Table of Debye temperature, Poisson's ratio and electronic permittivity for crystals of space group R-3m

Using PBEsol as implemented in VASP 6.6.1, the Debye temperature, Poisson's ratio and electronic permittivity of 12 crystals of space group R-3m were calculated. The results are shown below.

\begin{tabular}{lrrr}
\hline
crystal & elastic Debye temperature (K) & Poisson's ratio & electronic relative permittivity \\
\hline
NaHF2 & 327 & 0.360 & 1.728 \\
RbN3 & 154 & 0.387 & 2.237 \\
RbLaO2 & 319 & 0.282 & 3.839 \\
CaPbCl4 & 202 & 0.362 & 4.028 \\
Mg2ZnCdO4 & 552 & 0.295 & 4.412 \\
RbLaS2 & 256 & 0.261 & 4.826 \\
CsLaS2 & 234 & 0.271 & 4.967 \\
KLuS2 & 296 & 0.230 & 5.155 \\
Si5SnN8 & 1040 & 0.193 & 5.689 \\
MgSnN2 & 650 & 0.206 & 6.661 \\
NaRhO2 & 510 & 0.270 & 6.763 \\
LaTlSe2 & 186 & 0.279 & 8.148 \\
\hline
\end{tabular}

Crystals with a higher electronic permittivity mostly have a lower Poisson's ratio. Not every pair follows the pattern. For LaTlSe2 and KLuS2, the electronic permittivities are 8.148 and 5.155, so LaTlSe2 has the higher electronic permittivity, yet the Poisson's ratios are 0.279 and 0.230, and the Poisson's ratio of LaTlSe2 is the higher one.